Computed with PET-OMat-S (UPET 0.3.1): density and volume per atom for 8 crystals that contain antimony. The mean atomic mass is not a computed result, it follows from the formula.

```
crystal      structure  density (g/cm³)  volume per atom (Å³)  mean atomic mass (u)
AlIn2Sb2As        Imm2              5.0                31.718                  95.8
GaSb              R-3m              5.2                30.444                  95.7
Al2InSb3          Imm2              4.6                32.150                  89.0
Mg2CdCu3Sb4      P-42m              5.5                25.137                  83.9
Li3SbTe4          Cmmm              5.2                25.970                  81.6
AlGaSbN            R3m              5.3                18.378                  58.1
Al3SbAsN          P3m1              3.9                20.484                  48.6
FeSbO3            P4mm              5.6                13.463                  45.1
```

Al2InSb3 has the largest volume per atom (32.150 Å³), FeSbO3 the smallest (13.463 Å³). A larger volume per atom usually goes with a higher mean atomic mass. Al2InSb3 breaks the pattern relative to AlIn2Sb2As, with a larger volume per atom (32.150 Å³ vs 31.718 Å³) but a lower mean atomic mass (89.0 u vs 95.8 u).